Crystals that contain iron, calculated volume per atom and maximum atomic spin moment

Below are the calculated volume per atom and maximum atomic spin moment of 13 crystals that contain iron. All values were obtained with LDA in the unnamed plane-wave code.

```
crystal	volume per atom (Å³)	max. spin moment of an atom (μB)
FeIr (R-3m)	12.377	2.16
MnFe3 (P4/mmm)	10.363	2.16
Fe3ReGe8 (C222)	13.992	1.40
MnFe3Ge8 (C222)	13.398	1.15
TiFe3Ge8 (C222)	14.084	1.13
Fe7CuC2 (P4/mmm)	9.940	2.95
MnFe5Co4 (P4/mmm)	10.484	2.57
FeO (zinc blende)	11.101	3.09
Fe2CoNi5Pt4 (Pmm2)	11.928	2.85
Sr3Fe2CoO6 (P4/mmm)	12.133	2.05
Fe3CoNiPt (P3m1)	11.305	2.51
FeCo2Pt (C2/m)	11.590	2.38
Fe3NiPtRu (P3m1)	11.756	2.36
```

Of the crystals listed, FeO has the largest maximum atomic spin moment (3.09 μB) and TiFe3Ge8 the smallest maximum atomic spin moment (1.13 μB). In most cases, a larger maximum atomic spin moment goes with a smaller volume per atom. Fe2CoNi5Pt4 and MnFe3 run against this tendency: Fe2CoNi5Pt4 has the larger maximum atomic spin moment (2.85 μB against 2.16 μB), yet its volume per atom is larger (11.928 Å³ against 10.363 Å³). Averaged over the 3 crystals that contain germanium, the maximum atomic spin moment is 1.23 μB, against 2.51 μB for the rest.